The calculations used PET-MAD-S 1.6 as implemented in UPET 0.3.1. They were carried out for 9 crystals that contain selenium. The table gives the resulting elastic constant C33, minimum optical phonon frequency and shear modulus.

```
crystal,structure,C33 (GPa),min. optical phonon at Γ (cm⁻¹),shear modulus (GPa)
V2SeS,P-6m2,307.21,183,94.98
Al2GaInSe6,R3,124.83,73,29.29
CaLa2Se4,I-42d,101.36,68,29.47
Mg3PbTe2Se2,R3m,92.78,44,30.17
V2Se8I,I422,106.93,30,8.15
Mg5Te3Se2,R3m,69.71,29,14.98
Zn3Cd5SeS7,R3m,113.72,21,19.85
ScAg3Bi2Se6,P-3m1,76.48,16,19.53
Cd4Hg3Te6Se,R3m,64.85,12,11.38
```

Crystals with a higher elastic constant C33 mostly have a higher minimum optical phonon frequency as well. Zn3Cd5SeS7 and Mg3PbTe2Se2 go against this tendency. Zn3Cd5SeS7 has the higher elastic constant C33, 113.72 GPa against 92.78 GPa. Yet its minimum optical phonon frequency is lower, 21 cm⁻¹ against 44 cm⁻¹. V2SeS has the highest elastic constant C33 of the table, 307.21 GPa. Cd4Hg3Te6Se has the lowest, 64.85 GPa.